Each row of the table belongs to one of 6 crystals that contain oxygen and shows its formation energy and degree of spin polarisation near the Fermi level, as VASP calculates them with LAK.

| crystal | structure | formation energy (eV/atom) | degree of spin polarisation (%) |
|---|---|---|---|
| Sr2HfFeO6 | Fm-3m | −2.9448 | 100.0 |
| LaMnO3 | cubic perovskite | −3.0757 | 100.0 |
| Sr2ZrFeO6 | Fm-3m | −2.8958 | 100.0 |
| Sr2FeSnO6 | Fm-3m | −2.4021 | 99.3 |
| BaRuO3 | cubic perovskite | −2.1396 | 39.1 |
| LaFeO3 | cubic perovskite | −2.7982 | 14.9 |

In most cases, a crystal with a higher degree of spin polarisation near the Fermi level shows a lower formation energy. The tendency does not hold for Sr2FeSnO6 and LaFeO3. Although Sr2FeSnO6 has a higher degree of spin polarisation near the Fermi level (99.3 % against 14.9 %), its formation energy is higher than that of LaFeO3 (−2.4021 eV/atom against −2.7982 eV/atom).

With 100.0 % and 99.3 %, LaMnO3 and Sr2FeSnO6 almost match in degree of spin polarisation near the Fermi level, yet they reach a formation energy of −3.0757 eV/atom and −2.4021 eV/atom. Crystals that contain strontium, 3 in this table, reach a mean degree of spin polarisation near the Fermi level of 99.8 %, while the others average 51.3 %. Some of these crystals exist only on paper, and calculations like these cannot show whether all of them can be made.